This entry collects electron affinity, ionisation energy and band gap of 10 films with (100) faces that contain oxygen. We calculated everything with HSE06, using VASP. The structures used here were relaxed with PBEsol first.

```
crystal       crystal structure                    film  electron affinity (eV)  ionisation energy (eV)  band gap (eV)
HfWO4(100)                 P2_1                   9.8 Å                     4.2                    5.02          0.860
ZrGeO4(100)               I-4m2                   7.6 Å                     3.3                    7.78          4.472
HfTiO4(100)               I-4m2                   7.8 Å                     3.2                    7.88          4.632
MgZnO2(100)                Pmmn                   7.5 Å                     3.6                    5.70          2.120
YVO4(100)              I4_1/amd                  10.7 Å                     4.1                    8.35          4.300
TiO2(100)              P4_2/mnm                   6.9 Å                     5.2                    8.87          3.682
Ti2CO2(100)               I-4m2                   9.8 Å                     3.8                    4.68          0.875
ZrO2(100)              P4_2/nmc                   5.4 Å                     1.6                    5.65          4.035
GeSnO4(100)                Cmmm                   9.7 Å                     6.8                    8.86          2.017
Sn5S2O8(100)                  –  12 Å, S at the surface                     5.9                    6.58          0.662
```

The electron affinity runs from 1.6 eV for ZrO2(100) up to 6.8 eV for GeSnO4(100). In most cases the crystal with the larger band gap has the smaller electron affinity. Compare TiO2(100) with Ti2CO2(100): band gap is 3.682 eV and 0.875 eV, electron affinity is 5.2 eV and 3.8 eV. So TiO2(100) has the larger band gap but the larger electron affinity.